## Crystals that contain tin and their calculated densities

This table gives the densities of 9 crystals that contain tin, as obtained from r2SCAN+D4 calculations carried out in VASP 6.6.1. No calculation is needed for the mean atomic mass, which follows from the formula.

```json
[
  {"crystal": "SnTe (rock salt)", "mean atomic mass (u)": 123, "density (g/cm³)": 6.39},
  {"crystal": "SnTe (zinc blende)", "mean atomic mass (u)": 123, "density (g/cm³)": 4.50},
  {"crystal": "SnSe (rock salt)", "mean atomic mass (u)": 99, "density (g/cm³)": 6.15},
  {"crystal": "SnSe2 (CdI2 type)", "mean atomic mass (u)": 92, "density (g/cm³)": 5.78},
  {"crystal": "SrGaSnH (P3m1)", "mean atomic mass (u)": 69, "density (g/cm³)": 5.27},
  {"crystal": "SnO (P4/nmm)", "mean atomic mass (u)": 67, "density (g/cm³)": 6.46},
  {"crystal": "ZnSn2N2 (P-4m2)", "mean atomic mass (u)": 66, "density (g/cm³)": 6.36},
  {"crystal": "SnS2 (CdI2 type)", "mean atomic mass (u)": 61, "density (g/cm³)": 4.34},
  {"crystal": "SnO2 (Pnnm)", "mean atomic mass (u)": 50, "density (g/cm³)": 6.92}
]
```

The highest density in the table belongs to SnO2, with 6.92 g/cm³, and the lowest density to SnS2, with 4.34 g/cm³. We find no clear connection between the mean atomic mass and the density for these crystals.